## Table of work function and density of states near the Fermi level for films that contain hafnium

I calculated the work function and density of states near the Fermi level of 8 films that contain hafnium with PW91, using SIESTA 5.4.2, and put the results in the table below. Before these calculations, the geometries had already been relaxed with PBE.

| crystal | crystal structure | film | work function (eV) | DOS within 0.2 eV of the Fermi level (states/eV per atom) |
|---|---|---|---|---|
| HfTiSi2(110) | P2_1/m | 6.0 Å | 3.09 | 0.76 |
| HfCo(110) | CsCl type | 6.7 Å | 3.73 | 0.71 |
| HfNbN2(010) | C2/m | 7.7 Å | 3.53 | 0.61 |
| Hf5NbC6(010) | C2/m | 4.9 Å | 3.10 | 0.49 |
| ZrHfN2(010) | C2/m | 6.5 Å | 2.78 | 0.44 |
| ZrHfSi2(010) | P2_1/m | 5.7 Å | 3.55 | 0.40 |
| HfSi2(110) | Cmcm | 10.7 Å | 2.96 | 0.35 |
| Hf3As2S3(10-10) | P-62m | 18.6 Å | 4.23 | 0.14 |

For these entries the density of states near the Fermi level and the work function look unrelated, at least without a clear trend one way or the other. I get the highest density of states near the Fermi level for HfTiSi2(110), 0.76 states/eV per atom, and the lowest density of states near the Fermi level for Hf3As2S3(10-10), 0.14 states/eV per atom.